For 8 point defects in crystals that contain lithium, the substitution energy, change in volume per atom and distance to the site's neighbours listed here were calculated with PBE, using VASP.

```
crystal,crystal structure,defect,substitution energy (eV),change in volume (%),mean distance to neighbours (Å)
LiPtF6,R-3,"Ge-doped, cell of 32 atoms",-4.2,-1.78,1.84
Li3Au,Fm-3m,"Ni-doped, cell of 32 atoms",2.0,-1.38,2.65
LiAgF2,I-42d,"Pb-doped, cell of 32 atoms",2.8,6.03,2.35
LiO,P6_3/mmc,"N-doped, cell of 32 atoms",3.4,0.97,1.43
Li6LaYBi4,P2/m,"Sb-doped, cell of 24 atoms",-0.4,-0.80,3.08
Li2TaNbO6,Amm2,"W-doped, cell of 40 atoms",3.2,-0.15,1.94
Li4La2InTl,R-3m,"Zn-doped, cell of 32 atoms",1.1,-0.55,3.06
LiNbO3,R3c,"Mg-doped, cell of 40 atoms",0.1,0.56,2.12
```

Broadly, the substitution energy and the change in volume per atom move in the same direction: the higher the one, the larger the other, with some exceptions. For Ni-doped Li3Au, the substitution energy of 2.0 eV exceeds the 0.1 eV of Mg-doped LiNbO3, yet its change in volume per atom is smaller, -1.38 % against 0.56 %, contrary to the trend. Across the table, the change in volume per atom is largest for Pb-doped LiAgF2 (6.03 %) and smallest for Ge-doped LiPtF6 (-1.78 %). The defects are neutral, and their energies are for atoms exchanged with the pure elements.